I ran PBEsol calculations in VASP for 9 crystals of the NiAs type, and the table below gives the volume per atom, lattice parameter c and density that came out of them. Unlike the other columns, the mean atomic mass was not calculated but simply taken from the formula.

```
crystal  volume per atom (Å³)  mean atomic mass (u)  c (Å)  density (g/cm³)
TcN                     9.368                    56   5.66              9.9
MoS                    14.001                    64   7.08              7.6
InS                    21.869                    73   7.00              5.6
BaO                    19.861                    77   6.54              6.4
OsSi                   14.460                   109   5.85             12.5
PtS                    16.182                   114   5.49             11.7
MgBi                   27.527                   117   6.14              7.0
InSb                   27.783                   118   7.31              7.1
RhBi                   20.640                   156   5.63             12.5
```

The density tends to move opposite to the lattice parameter c, in the sense that crystals whose lattice parameter c is larger mostly have a lower density. An example that does not follow the pattern is MoS, whose lattice parameter c of 7.08 Å exceeds the 6.54 Å of BaO, while the density of MoS (7.6 g/cm³) is higher than that of BaO (6.4 g/cm³). The same happens with InSb and InS. At 7.31 Å, InSb has a larger lattice parameter c than InS (7.00 Å), but its density (7.1 g/cm³) is still higher than that of InS (5.6 g/cm³).